Calculated mean nearest-neighbour distance and density for crystals of space group Pnma

I calculated the mean nearest-neighbour distance and density for 7 crystals of space group Pnma with LDA, using Quantum ESPRESSO, and put the results in the table below. The mean atomic mass is taken from the formula, not from any of the calculations.

\begin{tabular}{lrrr}
\hline
crystal & mean atomic mass (u) & mean nearest-neighbour distance (Å) & density (g/cm³) \\
\hline
TiNiSi & 44.88 & 2.35 & 5.979 \\
NiSi & 43.39 & 2.24 & 6.253 \\
PbCl2 & 92.70 & 2.84 & 6.373 \\
CoSi & 43.51 & 2.24 & 6.571 \\
NiGe & 65.66 & 2.30 & 8.575 \\
Fe3C & 44.89 & 1.92 & 8.632 \\
IrSi & 110.15 & 2.40 & 13.280 \\
\hline
\end{tabular}

Going up in mean nearest-neighbour distance, the mean atomic mass mostly goes up as well: a larger mean nearest-neighbour distance tends to come with a higher mean atomic mass. One exception is NiSi compared with Fe3C: the mean nearest-neighbour distance of NiSi is larger (2.24 Å against 1.92 Å), but its mean atomic mass is lower, at 43.39 u against 44.89 u. The largest mean nearest-neighbour distance here belongs to PbCl2, at 2.84 Å. The smallest mean nearest-neighbour distance belongs to Fe3C, at 1.92 Å.